For 11 films that contain zinc, electron affinity and ionisation energy were calculated with HSE06, using VASP 6.6.1. The results are tabulated below. Before this step, each structure was relaxed with LDA.

```
crystal           crystal structure                     film  electron affinity (eV)  ionisation energy (eV)
Zn2Pb3S5(001)                     –  15 Å, Zn at the surface                     5.4                    5.48
ZnGeAs2(110)                      –   8 Å, As at the surface                     4.3                    5.28
Zn2Ge2BiAs3(110)                  –   8 Å, Bi at the surface                     4.0                    4.65
InGaZnO4(11-20)                 R3m                    8.2 Å                     4.0                    7.11
HgZnTe2(11-20)                  R3m                    8.8 Å                     3.6                    5.48
ZnTe(110)               zinc blende                    6.4 Å                     3.5                    5.64
ZnSe(110)               zinc blende                   11.8 Å                     3.2                    6.24
Zn5Se2S3(11-20)                 R3m                    7.6 Å                     3.0                    6.54
ZnS(10-10)                 wurtzite                   13.0 Å                     2.9                    6.56
Zn2AsBr(11-20)                  R3m                    4.1 Å                     2.9                    6.19
BaZn2As2(010)                  Pnma                    8.4 Å                     2.5                    4.01
```

Zn2Pb3S5(001) has the largest electron affinity, 5.4 eV. BaZn2As2(010) has the smallest, 2.5 eV. No clear link between electron affinity and ionisation energy appears in these data.